Crystals that contain gallium: bulk modulus, volume per atom and Young's modulus

All values in the table are calculated results: the bulk modulus, volume per atom and Young's modulus of 19 crystals that contain gallium, obtained with PET-MAD-S 1.6 in UPET 0.3.1.

| crystal | structure | bulk modulus (GPa) | volume per atom (Å³) | Young's modulus (GPa) |
|---|---|---|---|---|
| Ga2InN3 | Immm | 224 | 10.490 | 300 |
| ScAl5Ga2N8 | P-42m | 190 | 11.139 | 269 |
| GaBAsN | R3m | 142 | 12.688 | 241 |
| YAlGa2N4 | P-42m | 166 | 12.660 | 183 |
| Ga5AsPN3 | Cm | 122 | 14.775 | 173 |
| YSc2AlGa4N8 | I-4m2 | 160 | 12.834 | 165 |
| La2Al3Ga3Pt4 | P6/mmm | 107 | 18.532 | 133 |
| Ga6As5N | P31m | 76 | 20.435 | 117 |
| Ga3In2P5 | Cm | 72 | 22.292 | 105 |
| Al3Ga2As4P | I-4m2 | 68 | 22.400 | 103 |
| GaIn5As3N3 | Cm | 87 | 20.357 | 101 |
| AlGaS3 | Cm | 77 | 19.093 | 95 |
| AlGa6InAs8 | I-42m | 62 | 23.489 | 95 |
| Al3GaSbAs3 | Pm | 62 | 24.409 | 92 |
| GaMo2 | P6_3/mmc | 194 | 15.187 | 86 |
| GaSb | zinc blende | 49 | 28.905 | 72 |
| Al3GaSb4 | P-4m2 | 51 | 29.396 | 68 |
| AlGa4As4N | R3m | 78 | 20.158 | 65 |
| Ga2Au | antifluorite | 88 | 18.844 | 53 |

Crystals with a higher bulk modulus mostly have a smaller volume per atom. One case that goes against this is GaMo2 compared with GaBAsN. With a bulk modulus of 194 GPa against 142 GPa, GaMo2 has the higher bulk modulus, but its volume per atom of 15.187 Å³ is larger than the 12.688 Å³ of GaBAsN. The same thing happens with GaIn5As3N3 and AlGaS3. Even though GaIn5As3N3 has the higher bulk modulus, at 87 GPa versus 77 GPa, its volume per atom is larger: 20.357 Å³ for GaIn5As3N3 and 19.093 Å³ for AlGaS3. Al3GaSb4 comes out with the largest volume per atom in the table, 29.396 Å³, while Ga2InN3 has the smallest, 10.490 Å³. The 3 crystals that contain antimony have a mean volume per atom of 27.570 Å³, compared with 17.211 Å³ for the others.